Listed below are 13 crystals that contain hafnium with their maximum atomic spin moments. The values were calculated in CP2K at the PBE level. Before these calculations, all structures had been relaxed with PBE+D3(BJ). The column of mean atomic mass was derived from the formulas alone. Not all of the crystals here are known to be makeable. Calculations of this kind did not decide this, and some exist only on paper.

```
crystal             mean atomic mass (u)  max. spin moment of an atom (μB)
Hf2MoS6 (C2/m)                     71.70                             0.000
HfVS4 (C2/m)                       59.61                             1.276
ZrHfV2S8 (C2/m)                    52.34                             1.278
HfVS4 (P2/c)                       59.61                             1.286
HfVS4 (P-3m1)                      59.61                             1.366
Hf2VS6 (P-3m1)                     66.70                             1.410
HfVSe4 (P-3m1)                     90.89                             1.562
Hf3VSe4S4 (P-3m1)                  85.88                             1.564
Hf3V2Te2Se8 (P3m1)                101.62                             1.756
Hf2VTe3Se3 (P3m1)                 114.18                             1.792
HfVTe2Se2 (Pm)                    107.10                             1.902
HfTaVSe6 (R3)                      98.25                             1.925
ZrHfVTe6 (Cm)                     120.70                             2.056
```

The maximum atomic spin moment ranged from 0.000 μB for Hf2MoS6 to 2.056 μB for ZrHfVTe6. The maximum atomic spin moment tended to follow the mean atomic mass. Crystals whose mean atomic mass was higher generally showed a larger maximum atomic spin moment.

One counterexample was Hf2MoS6, whose mean atomic mass of 71.70 u was higher than that of HfVS4 (P2/c), at 59.61 u. Its maximum atomic spin moment, 0.000 μB, was nevertheless smaller than the 1.286 μB found for HfVS4 (P2/c). Another exception concerned Hf2VTe3Se3 and HfTaVSe6. Although Hf2VTe3Se3 had the higher mean atomic mass, at 114.18 u against 98.25 u, its maximum atomic spin moment was smaller, at 1.792 μB against 1.925 μB for HfTaVSe6. A mean maximum atomic spin moment of 1.169 μB was found for the 7 crystals that contain sulfur, compared with 1.832 μB for the remaining ones.